For 7 crystals of space group F-43m that contain oxygen I calculated density, lattice parameter a and band gap with PW91. The runs were done in SIESTA 5.4.2, and the results are in the table. The mean atomic mass is not a calculated result. It follows directly from the formula. Expect the PW91 band gaps to be smaller than experiment, as is usual for this method. With PW91, volumes are usually a bit larger than measured. The densities are a bit low as a result. Not all of these crystals are necessarily makeable. The calculations don't address that, and some exist only on paper.

```
crystal	density (g/cm³)	mean atomic mass (u)	a (Å)	band gap (eV)
MgZnAl4O8	3.92	23	8.2009	4.32
MgSc4ZnO8	3.86	28	8.8115	3.61
ZrSiO4	2.12	31	8.3111	5.18
MgZnGa4O8	5.40	35	8.4825	2.58
CsClO4	3.08	39	7.9405	5.16
MgZnIn4O8	5.98	48	9.0939	1.40
BaSrHfTiO6	6.70	55	8.1575	2.40
```

Of all entries, ZrSiO4 has the largest band gap, at 5.18 eV. MgZnIn4O8 has the smallest, at 1.40 eV. Crystals with a higher density tend to have a smaller band gap, though not without exceptions. MgZnAl4O8 goes against this: its density is higher than that of MgSc4ZnO8 (3.92 g/cm³ against 3.86 g/cm³), yet its band gap is larger (4.32 eV against 3.61 eV).